## Numerical experiment: minimum direct gap and surface energy of films with (11-20) faces that contain sulfur

In this experiment 19 films with (11-20) faces that contain sulfur were calculated with PBE in VASP, and their minimum direct gap and surface energy are set out below.

| crystal | crystal structure | film | minimum direct gap (eV) | surface energy (J/m²) |
|---|---|---|---|---|
| SnPb2SeS2(11-20) | P3m1 | 6.4 Å | 0.78 | 0.38 |
| Y4CdAs4S(11-20) | R3m | 6.8 Å | 0.84 | 0.63 |
| In4CdAs4S(11-20) | R3m | 6.5 Å | 0.86 | 0.45 |
| GaInS3(11-20) | R3c | 9.7 Å | 1.01 | 0.25 |
| Sn2SeS(11-20) | R-3m | 8.4 Å | 1.04 | 0.14 |
| Pb4SeS3(11-20) | R-3m | 8.6 Å | 1.44 | 0.24 |
| AgBiS2(11-20) | R-3m | 4.0 Å | 1.48 | 0.18 |
| Cd4HgS5(11-20) | R3m | 6.3 Å | 1.52 | 0.34 |
| Zn2Cd2HgS5(11-20) | R3m | 6.1 Å | 1.64 | 0.31 |
| TlBiS2(11-20) | R-3m | 8.3 Å | 1.66 | 0.23 |
| Zn3Cd2Te2S3(11-20) | R3m | 6.3 Å | 1.70 | 0.18 |
| Cd3SeS2(11-20) | P3m1 | 4.3 Å | 2.03 | 0.25 |
| KYS2(11-20) | R-3m | 10.1 Å | 2.05 | 0.68 |
| KBiS2(11-20) | R-3m | 4.2 Å | 2.42 | 0.20 |
| ZnS(11-20) | R3m | 9.6 Å | 2.44 | 0.39 |
| MgZnSeS(11-20) | P3m1 | 10.1 Å | 2.44 | 0.30 |
| CsLuS2(11-20) | R-3m | 8.1 Å | 2.44 | 0.42 |
| Zn5SeS4(11-20) | R3m | 3.9 Å | 2.73 | 0.28 |
| LiGaS2(11-20) | R3m | 3.6 Å | 3.23 | 0.00 |

Ordering the crystals by minimum direct gap does not bring the surface energy into any recognisable order. No crystal in the table exceeds LiGaS2(11-20) in minimum direct gap (3.23 eV), and none falls below SnPb2SeS2(11-20) (0.78 eV).